Work function and density of states at the Fermi level of films that contain titanium

Below are 6 films that contain titanium. For each one, the table shows the work function and density of states at the Fermi level that come out of our PBE calculations in CP2K 2026.2. Before these calculations, we relax the crystal structures with a different method, PBEsol.

\begin{tabular}{lrrrr}
\hline
crystal & crystal structure & film & work function (eV) & DOS at the Fermi level (states/eV per atom) \\
\hline
TiTaSi2(010) & Pmc2\_1 & 10.0 Å & 4.247 & 0.501 \\
TiN(110) & rock salt & 8.9 Å & 3.028 & 0.375 \\
Ti2Al3Pt(001) & – & 12 Å, Pt at the surface & 3.907 & 0.659 \\
Ti2Al3Si(001) & – & 12 Å, Si at the surface & 3.983 & 0.555 \\
Ti2Al3Ge(001) & – & 12 Å, Ge at the surface & 3.802 & 0.558 \\
TiAl2(001) & – & 12 Å, Al at the surface & 4.356 & 0.383 \\
\hline
\end{tabular}

Work function goes up and down with no clear relation to density of states at the Fermi level in these crystals. Ti2Al3Pt(001) has the highest density of states at the Fermi level in the table, 0.659 states/eV per atom, and TiN(110) has the lowest, 0.375 states/eV per atom.